## Results for crystals that contain iron: net spin moments per atom

For 20 crystals that contain iron, I calculated the net spin moments per atom with revPBE in SIESTA, and the results are in the table below. Only the mean atomic mass is not a result of the calculations, since it follows from the formula.

| crystal | structure | net moment per atom (μB) | mean atomic mass (u) |
|---|---|---|---|
| FeNi | CsCl type | 1.82 | 57.3 |
| FeNi | R-3m | 1.68 | 57.3 |
| FeNi3 | Cu3Au type | 1.24 | 58.0 |
| FeNi3 | C2/m | 1.18 | 58.0 |
| FePt3 | Cu3Au type | 1.09 | 160.3 |
| FePd3 | Cu3Au type | 1.07 | 93.8 |
| Mn4FeNiB4 | C2/m | 1.03 | 37.8 |
| FeMo | CsCl type | 1.02 | 75.9 |
| BiFeO3 | R3c | 0.98 | 62.6 |
| BiFeO3 | Pnma | 0.87 | 62.6 |
| BiFeO3 | cubic perovskite | 0.69 | 62.6 |
| FeSnF4 | Cmmm | 0.67 | 41.8 |
| FeNiF4 | Cmmm | 0.40 | 31.8 |
| FeCoF4 | Cmmm | 0.23 | 31.8 |
| MnFeF4 | Cmmm | 0.17 | 31.1 |
| FeNiO3 | R32 | 0.00 | 32.5 |
| VFeO3 | R32 | 0.00 | 31.0 |
| FeNiO2 | C2/m | 0.00 | 36.6 |
| CrFeO3 | R32 | 0.00 | 31.2 |
| ZnFeO2 | C2/m | 0.00 | 38.3 |

With one element moving down its group, as in FeNi3 (Cu3Au type) 1.24 μB, FePd3 1.07 μB, FePt3 1.09 μB, the net spin moment per atom changes direction along the way. On the whole, the net spin moment per atom rises with the mean atomic mass in this table. FeMo and FeNi (CsCl type) go the other way. The mean atomic mass is 75.9 u for FeMo and 57.3 u for FeNi (CsCl type), so higher for FeMo, but the net spin moment per atom of FeMo is smaller, 1.02 μB against 1.82 μB. A mean net spin moment per atom of 0.32 μB holds for the 8 crystals that contain oxygen, compared with 0.97 μB for the others. Although Mn4FeNiB4 and ZnFeO2 are nearly matched in mean atomic mass (37.8 u and 38.3 u), their net spin moment per atom is quite different, 1.03 μB for Mn4FeNiB4 and 0.00 μB for ZnFeO2.